# A comparison of minimum optical phonon frequency, elastic constant C11, elastic constant C44 and lattice parameter a in crystals of space group P3m1 that contain phosphorus

For each of 19 crystals of space group P3m1 that contain phosphorus, the minimum optical phonon frequency, elastic constant C11, elastic constant C44 and lattice parameter a given in the table were obtained from SevenNet-0 calculations carried out with SevenNet.

| crystal | min. optical phonon at Γ (cm⁻¹) | C11 (GPa) | C44 (GPa) | a (Å) |
|---|---|---|---|---|
| B2PN | 248.0 | 365 | 85.9 | 2.833 |
| AlB3P2N2 | 115.6 | 217 | 57.0 | 2.977 |
| GaBP2 | 139.0 | 148 | 38.9 | 3.502 |
| Al3P2N | 96.7 | 141 | 38.1 | 3.594 |
| Al3AsP2 | 84.1 | 134 | 30.8 | 3.942 |
| InBPN | 113.8 | 132 | 22.9 | 3.343 |
| Al6AsP5 | 51.2 | 128 | 29.2 | 3.915 |
| AlGa2AsP2 | 66.5 | 116 | 27.7 | 3.938 |
| AlGaInP3 | 60.5 | 112 | 25.5 | 3.996 |
| Li3LaAsP | 93.0 | 109 | 31.3 | 4.309 |
| AlGa5As5P | 36.2 | 101 | 26.2 | 4.024 |
| In6AsP5 | 32.8 | 99 | 25.9 | 4.234 |
| EuZn2AsP | 66.0 | 95 | 19.9 | 4.170 |
| Li3LaSbP | 80.5 | 91 | 21.6 | 4.439 |
| InBP2 | 98.9 | 91 | 17.7 | 3.585 |
| In2AsP | 37.3 | 87 | 20.9 | 4.279 |
| Li3LaBiP | 69.8 | 84 | 20.7 | 4.484 |
| Al4Bi2SbP | 34.1 | 63 | 16.3 | 4.298 |
| Al2In4Sb5P | 21.3 | 55 | 12.6 | 4.476 |

The minimum optical phonon frequency ranges from 21.3 cm⁻¹ for Al2In4Sb5P to 248.0 cm⁻¹ for B2PN. For most pairs of crystals in the table, the one with the higher elastic constant C11 also has the higher minimum optical phonon frequency. One departure from the trend concerns Al6AsP5 and InBP2. With 128 GPa against 91 GPa, Al6AsP5 has the higher elastic constant C11, but its minimum optical phonon frequency (51.2 cm⁻¹) is lower than that of InBP2 (98.9 cm⁻¹). It should be kept in mind that such calculations do not show whether every one of these crystals can be synthesised. Some are known only on paper.